**Calculated ionisation energy and electron affinity for sheets that contain molybdenum**

For 12 sheets that contain molybdenum, the ionisation energy and electron affinity were calculated with PBE, using CP2K 2026.2, and are collected in the following table.

| crystal | ionisation energy (eV) | electron affinity (eV) |
|---|---|---|
| MoSnS4 | 5.9 | 5.8 |
| WMoO4 | 6.9 | 5.8 |
| V2WMoO10 | 5.8 | 5.4 |
| MoS3 | 6.4 | 5.3 |
| Cu2MoS4 | 5.6 | 4.4 |
| ReMoS4 | 4.5 | 4.2 |
| Mo2SeS3 | 5.8 | 4.2 |
| WMo3Se2S6 | 5.7 | 4.1 |
| Mo3Se2S4 | 5.6 | 4.0 |
| MoSeS | 5.5 | 4.0 |
| WMoSeS3 | 5.6 | 4.0 |
| W3MoSe2S6 | 5.6 | 3.9 |

Where the electron affinity is larger, the ionisation energy is mostly higher too. Against this tendency, ReMoS4 has a larger electron affinity than Mo3Se2S4 (4.2 eV against 4.0 eV) and still a lower ionisation energy (4.5 eV against 5.6 eV). The ionisation energy ranges from 4.5 eV for ReMoS4 to 6.9 eV for WMoO4.